For 13 crystals of space group P4mm that contain nitrogen, the density and lattice parameter a were computed at the PBEsol level with VASP 6.6.1. The results are collected in the table.

| crystal | density (g/cm³) | a (Å) |
|---|---|---|
| YSc4AlN6 | 4.602 | 3.192 |
| YSc4InN6 | 5.389 | 3.233 |
| ScAlInN3 | 5.817 | 3.142 |
| Ba2VAsN4 | 6.111 | 4.016 |
| AlGaInN3 | 6.438 | 2.935 |
| CaTaNO2 | 6.788 | 3.877 |
| YScIn2N4 | 6.846 | 3.320 |
| Ba2TaGaN4 | 7.407 | 4.014 |
| Nb2Cr2CN | 7.883 | 3.037 |
| Mn6ZnAgCN | 7.950 | 3.789 |
| BaTaNO2 | 8.708 | 4.052 |
| Nb3Ru3CN5 | 9.093 | 3.031 |
| ZrHf2MoN4 | 11.215 | 3.154 |

The largest lattice parameter a in the table is found for BaTaNO2 (4.052 Å), the smallest for AlGaInN3 (2.935 Å). No systematic connection is found between the density and the lattice parameter a of the crystals listed. For the 3 crystals that contain barium, the lattice parameter a averages 4.027 Å, whereas the remaining crystals average 3.271 Å. A close match in the density is found between Nb2Cr2CN and Mn6ZnAgCN (7.883 g/cm³ and 7.950 g/cm³). Their lattice parameters a, 3.037 Å and 3.789 Å, are clearly apart.